## Crystals of space group P4/mmm: lattice parameter a, isotopically pure lattice thermal conductivity at 300 K, formation energy and band gap

Here are calculated lattice parameter a, isotopically pure lattice thermal conductivity at 300 K, formation energy and band gap for 6 crystals of space group P4/mmm. The calculations were done with r2SCAN in VASP 6.6.1.

\begin{tabular}{lrrrr}
\hline
crystal & a (Å) & lattice thermal conductivity at 300 K, single isotopes (W/(m K)) & formation energy (eV/atom) & band gap (eV) \\
\hline
CsCd4P3 & 4.443 & 1.22 & -0.2820 & 0.8 \\
CsBe4P3 & 3.681 & 9.72 & -0.4576 & 1.2 \\
CsMg4P3 & 4.365 & 3.59 & -0.8129 & 1.8 \\
Mg3BN3 & 3.077 & 17.63 & -1.0379 & 0.6 \\
MgScNO & 3.115 & 27.43 & -2.5445 & 1.3 \\
CaHgF4 & 3.894 & 3.27 & -2.9337 & 3.0 \\
\hline
\end{tabular}

Isotopically pure lattice thermal conductivity at 300 K ranges from 1.22 W/(m K) for CsCd4P3 up to 27.43 W/(m K) for MgScNO. As a rule, the higher the isotopically pure lattice thermal conductivity at 300 K, the smaller the lattice parameter a, although the trend is not strict.

One exception is CsMg4P3: its isotopically pure lattice thermal conductivity at 300 K is higher than that of CaHgF4 (3.59 W/(m K) against 3.27 W/(m K)), yet its lattice parameter a is larger (4.365 Å against 3.894 Å). The 3 crystals that contain magnesium have a mean isotopically pure lattice thermal conductivity at 300 K of 16.22 W/(m K). The others average 4.74 W/(m K).